## Fermi velocity and volume per atom across crystals of three elements

The table lists 14 crystals of three elements with their Fermi velocity and volume per atom. I calculated all values with optB88-vdW in SIESTA.

```
crystal,mean Fermi velocity (×10⁵ m/s),volume per atom (Å³)
AgAu2Pd (F-43m),9.369,17.3
BeSiP2 (P-6m2),6.246,17.1
Zr2SeN (P4/mmm),7.030,16.9
NbAlW2 (Heusler),4.404,16.4
ZrVSi2 (Pmmm),3.711,15.9
LiAl2Pd (Heusler),10.871,14.6
HfTaC2 (P-6m2),6.066,14.0
TiAlCu2 (P4mm),3.813,13.9
NiPtRu2 (P2/m),3.011,13.7
Ni2CuSn (Heusler),6.057,13.6
ZnGeN2 (P-6m2),3.047,13.5
NiCu2Ag (I4/mmm),5.710,13.1
CoNiRu2 (Cm),3.039,12.4
Al2CoNi (Cm),3.351,12.2
```

I find the largest volume per atom for AgAu2Pd (17.3 Å³) and the smallest for Al2CoNi (12.2 Å³). Crystals with a larger volume per atom mostly have a higher Fermi velocity as well, though not in every case. Compare ZrVSi2 with Ni2CuSn: ZrVSi2 has the larger volume per atom (15.9 Å³ versus 13.6 Å³), but a Fermi velocity (3.711 ×10⁵ m/s) that is lower than that of Ni2CuSn (6.057 ×10⁵ m/s). I find another exception in BeSiP2 and LiAl2Pd: BeSiP2 has the larger volume per atom of the two (17.1 Å³ versus 14.6 Å³) and still shows a lower Fermi velocity (6.246 ×10⁵ m/s versus 10.871 ×10⁵ m/s). For the 5 entries that contain nickel, the mean volume per atom comes to 13.0 Å³. For the others it is 15.5 Å³.